# Calculated distance to the site's neighbours and density of states near the Fermi level of point defects in crystals that contain tin

Calculations with PBEsol in the unnamed code gave the distance to the site's neighbours and density of states near the Fermi level shown here. The set covers 13 point defects in crystals that contain tin.

| crystal | crystal structure | defect | mean distance to neighbours (Å) | DOS within 0.4 eV of the Fermi level (states/eV per atom) |
|---|---|---|---|---|
| MnPtSn | half-Heusler | Zn-doped, cell of 24 atoms | 2.65 | 0.547 |
| Re3SnTe4S4 | R3m | Bi-doped, cell of 48 atoms | 2.89 | 0.420 |
| La3Ag4Sn4 | Immm | Sr-doped, cell of 33 atoms | 3.33 | 0.321 |
| CdCu2SnTe2Se2 | Fmm2 | As-doped, cell of 32 atoms | 2.46 | 0.271 |
| Ge7SnC4 | Cm | 8.33% Ga | 2.34 | 0.127 |
| Mo3Sn | Pm-3n | Bi-doped, cell of 32 atoms | 2.87 | 0.587 |
| Ti2SnC | P6_3/mmc | 12.5% B, +1.6% biaxial strain in the (0001) plane | 2.19 | 0.465 |
| Ge5Sn7 | Cm | 14.3% As | 2.59 | 0.251 |
| Au5Sn | R32 | 12.5% Rh | 2.87 | 0.345 |
| Ge3Sn2 | Cm | 8.33% Sb | 2.84 | 0.169 |
| Ir5Sn7 | I4mm | Sb-doped, cell of 36 atoms | 2.99 | 0.376 |
| GeSn | P3m1 | In-doped, cell of 24 atoms | 2.71 | 0.158 |
| CuAg5Sn2 | Pm | 5% Au | 2.93 | 0.267 |

Of all entries, Bi-doped Mo3Sn shows the highest density of states near the Fermi level, 0.587 states/eV per atom. At the other end is Ge7SnC4 with 8.33% Ga, with 0.127 states/eV per atom. Plotted against the density of states near the Fermi level, the distance to the site's neighbours shows no clear pattern. The 4 crystals that contain germanium have a mean density of states near the Fermi level of 0.176 states/eV per atom. The rest average 0.400 states/eV per atom.